Crystals of space group Immm: minimum optical phonon frequency, density, Debye temperature and volume per atom

For 14 crystals of space group Immm we computed the minimum optical phonon frequency, density, Debye temperature and volume per atom with PBEsol in VASP 6.6.1, and the results are collected in the table.

```
crystal,min. optical phonon at Γ (cm⁻¹),density (g/cm³),elastic Debye temperature (K),volume per atom (Å³)
Sc4InN5,119.03,5.276,757,11.48
Ba2PdO3,-82.93,6.999,337,16.97
YIn2N3,123.00,7.579,499,13.17
Hf2GeSnO8,48.90,8.070,521,11.60
Ca2PdO3,-189.03,5.020,510,12.93
Si2GeSnO8,132.35,5.583,789,9.31
Hf3Ti2C5,133.29,10.125,625,11.34
Sr2PdO3,-136.07,6.161,430,14.81
ZrTa2C3,128.25,11.800,627,11.47
Hf2AlSi2,91.50,8.906,407,16.41
ZrHf2C3,149.18,10.822,586,12.38
Ca2AgPd2,65.21,6.266,246,21.25
VPd2,141.01,10.545,410,13.85
Ta2WMo,147.02,16.206,302,16.44
```

Si2GeSnO8 has the highest Debye temperature in the table, at 789 K, and Ca2AgPd2 has the lowest Debye temperature, at 246 K. Crystals with a higher Debye temperature tend to have a smaller volume per atom, though this is not a strict rule. Compare Sc4InN5 with Hf3Ti2C5. Although Sc4InN5 has a higher Debye temperature (757 K versus 625 K), its volume per atom is larger (11.48 Å³ versus 11.34 Å³). Along the series Ca2PdO3 510 K, Sr2PdO3 430 K, Ba2PdO3 337 K, only one element changes, moving down a group of the periodic table, and the Debye temperature falls at each step.

The table lists negative numbers for imaginary phonon frequencies, following the usual convention. A structure with such a frequency is not stable in this form.